## Crystals that contain potassium: calculated effective hole mass and effective electron mass

We calculated the effective hole mass and effective electron mass of 12 crystals that contain potassium with PBE in CP2K. The results are collected in the table below. All structures had first been relaxed with PBEsol. The properties were then calculated with another method.

```
crystal              hole mass (mₑ)  electron mass (mₑ)
RbKHgO2 (Cmcm)                 2.60                0.80
K2S3 (Cmc2_1)                  2.24                0.57
K2TeO3 (P-3)                   2.07                1.17
K4CuAgP2 (C2/m)                1.98                0.37
KNaTeO3 (P3)                   1.80                1.36
KNaHf4Bi2O12 (Pmm2)            1.75                0.51
KLaHf2O6 (Pmm2)                1.66                0.55
KTiCuN2 (P-4m2)                1.47                0.87
KLaTi2O6 (Pmm2)                1.37                0.59
KInBrCl (P4mm)                 1.13                0.34
KScTi2O6 (I-42m)               1.06                1.26
K9Te3H2F (P-3m1)               0.87                0.53
```

The effective electron mass does not follow the effective hole mass in any clear way for these crystals. Among these crystals, the effective electron mass ranges from 0.34 mₑ for KInBrCl to 1.36 mₑ for KNaTeO3.